### Exercise: density and mean nearest-neighbour distance for a set of crystals of space group P4_2/mmc that contain oxygen

Consider the following 9 crystals of space group P4_2/mmc that contain oxygen. Their density and mean nearest-neighbour distance were calculated using VASP 6.6.1 at the r2SCAN level, and the results are given in the table. The mean atomic mass column is obtained from the formula alone, not from the computed results.

```
crystal     mean atomic mass (u)  density (g/cm³)  mean nearest-neighbour distance (Å)
PbO                        111.6            9.400                                2.387
BaNaZrBiO6                  55.7            6.375                                2.251
BaNaHfBiO6                  64.4            7.502                                2.232
BaSrZrTiO6                  46.0            5.692                                2.163
AgO                         61.9            7.085                                2.131
LaTiAlPbO6                  51.7            7.436                                2.081
PdO                         61.2            8.107                                2.034
CrO                         34.0            4.869                                1.991
LiO                         11.5            1.849                                1.896
```

The density is highest for PbO (9.400 g/cm³) and lowest for LiO (1.849 g/cm³). As a general tendency, where the mean atomic mass is higher, the density is higher too. Compare BaNaZrBiO6 with LaTiAlPbO6. The mean atomic mass of BaNaZrBiO6 is higher (55.7 u against 51.7 u), while its density is lower (6.375 g/cm³ against 7.436 g/cm³). Although the atoms of BaNaZrBiO6 are heavier, it is the less dense of the two because they take up more room: 14.50 Å³ per atom against 11.54 Å³ for LaTiAlPbO6. Since density is the mean atomic mass divided by the volume per atom, this accounts for the difference entirely.